## Properties of tin-doped crystals: maximum atomic spin moment and density of states near the Fermi level

The table below lists the maximum atomic spin moment and density of states near the Fermi level of 9 tin-doped crystals, calculated with r2SCAN in VASP 6.6.1.

| crystal | crystal structure | defect | max. spin moment of an atom (μB) | DOS within 0.4 eV of the Fermi level (states/eV per atom) |
|---|---|---|---|---|
| TiAlCo2 | Heusler | Sn-doped, cell of 32 atoms | 0.967 | 0.3 |
| TaAlCo2 | Heusler | Sn-doped, cell of 32 atoms | 1.218 | 0.2 |
| VO2 | P4_2/mnm | Sn-doped, cell of 24 atoms | 1.367 | 0.4 |
| Co3Si | P6_3/mmc | Sn-doped, cell of 24 atoms | 1.461 | 1.0 |
| Co | fcc | Sn-doped, cell of 27 atoms | 1.935 | 0.8 |
| V2O3 | R-3c | Sn-doped, cell of 40 atoms | 1.970 | 0.4 |
| GaFe3 | Cu3Au type | Sn-doped, cell of 32 atoms | 2.566 | 0.5 |
| LaCoO3 | R-3c | Sn-doped, cell of 40 atoms | 2.767 | 0.2 |
| Mn5Si3 | P6_3/mcm | Sn-doped, cell of 32 atoms | 3.467 | 0.4 |

The largest maximum atomic spin moment belongs to Sn-doped Mn5Si3 (3.467 μB), the smallest to Sn-doped TiAlCo2 (0.967 μB). Within this set, the density of states near the Fermi level does not follow the maximum atomic spin moment in any recognizable way. With almost equal maximum atomic spin moment values of 1.935 μB and 1.970 μB, Sn-doped Co and Sn-doped V2O3 nevertheless show distinctly different density of states near the Fermi level values, 0.8 states/eV per atom and 0.4 states/eV per atom.